**A worked example: formation energy, mean nearest-neighbour distance and density in crystals of two elements**

Here we look at 13 crystals of two elements. For each one, the formation energy, mean nearest-neighbour distance and density were computed with PBE, using GPAW, and the results are collected in the table. It is common for PBE to give slightly larger volumes than measured. The densities are then slightly too low.

| crystal | structure | formation energy (eV/atom) | mean nearest-neighbour distance (Å) | density (g/cm³) |
|---|---|---|---|---|
| KS | P-62m | −0.95 | 2.678 | 1.88 |
| Fe2O3 | I4/mmm | −1.00 | 1.912 | 3.56 |
| TiAl | Pmmm | −0.20 | 2.835 | 3.70 |
| CaSn | Cmcm | −0.65 | 3.107 | 4.30 |
| LaSi2 | P6/mmm | −0.64 | 2.679 | 4.97 |
| Ti3Se4 | P6_3/m | −1.22 | 2.563 | 5.02 |
| Ge11C | P3m1 | 0.25 | 2.370 | 5.11 |
| CdS | NiAs type | −0.48 | 2.759 | 5.71 |
| CrGa4 | Im-3m | −0.16 | 2.455 | 6.03 |
| GeC | rock salt | 1.19 | 2.187 | 6.71 |
| AlCu3 | Pmmn | −0.19 | 2.600 | 7.16 |
| MoN | rock salt | −0.03 | 2.166 | 8.99 |
| TaRu3 | Cu3Au type | −0.18 | 2.754 | 13.61 |

For formation energy, the table runs from −1.22 eV/atom for Ti3Se4 up to 1.19 eV/atom for GeC. There is a tendency here, though not a strict law. A higher formation energy generally goes with a higher density. Ge11C and AlCu3 run against this tendency. Ge11C has the higher formation energy of the two (0.25 eV/atom and −0.19 eV/atom), while its density is lower (5.11 g/cm³ and 7.16 g/cm³). TiAl and Ti3Se4 break the trend as well: TiAl has the higher formation energy (−0.20 eV/atom against −1.22 eV/atom), yet its density of 3.70 g/cm³ is lower than the 5.02 g/cm³ of Ti3Se4.